## Computed Fermi velocity and density of states near the Fermi level of selected crystals of space group F-43m

Calculated values of Fermi velocity and density of states near the Fermi level for 6 crystals of space group F-43m follow. Method: vdW-DF-C09. Program: SIESTA. The structures used here were first relaxed with PBEsol. Unlike the other columns, the mean atomic mass follows directly from the formula.

| crystal | mean atomic mass (u) | mean Fermi velocity (×10⁵ m/s) | DOS within 0.2 eV of the Fermi level (states/eV per atom) |
|---|---|---|---|
| LiTlCuAu | 117.96 | 11.94 | 0.27 |
| LiInCuAu | 95.57 | 12.53 | 0.25 |
| CoNi2W | 90.04 | 2.03 | 1.12 |
| LiGaCuAu | 84.29 | 11.80 | 0.26 |
| LiAlCuAu | 73.61 | 11.96 | 0.26 |
| FeCoNi2 | 58.04 | 2.22 | 1.12 |

Along LiAlCuAu 0.26 states/eV per atom, LiGaCuAu 0.26 states/eV per atom, LiInCuAu 0.25 states/eV per atom, LiTlCuAu 0.27 states/eV per atom, one element moves down its group, and the density of states near the Fermi level goes up at some steps and down at others. A higher Fermi velocity mostly goes with a lower density of states near the Fermi level in this table. Compare LiTlCuAu and LiGaCuAu: Fermi velocity 11.94 ×10⁵ m/s against 11.80 ×10⁵ m/s, density of states near the Fermi level 0.27 states/eV per atom against 0.26 states/eV per atom. Despite the higher Fermi velocity, LiTlCuAu has the higher density of states near the Fermi level.